Results for the Young's modulus and density of crystals of space group P3m1 that contain carbon

Using UPET and PET-OMat-S, we determined the Young's modulus and density of 9 crystals of space group P3m1 that contain carbon. The table summarizes these results.

```
crystal     Young's modulus (GPa)  density (g/cm³)
HfCrCN                        454             10.5
TiTa4NbC6                     445             11.7
Ti2AlW2C3                     337              9.1
TaSi5C6                       320              4.9
TaSi3C4                       287              5.7
ZrHf2B2C                      240              9.7
Ti2VSiC4                      171              3.8
Si5C                          152              2.5
Si4Ge5Sn2C                     77              4.5
```

The extremes of the Young's modulus were 454 GPa for HfCrCN and 77 GPa for Si4Ge5Sn2C. The Young's modulus tended to rise with the density. The comparison of ZrHf2B2C with TaSi5C6 ran counter to this: a density of 9.7 g/cm³ against 4.9 g/cm³ came with a Young's modulus of 240 GPa against 320 GPa, so the Young's modulus of ZrHf2B2C was lower. The 5 crystals that contain silicon had a mean Young's modulus of 201 GPa, compared with 369 GPa for the others.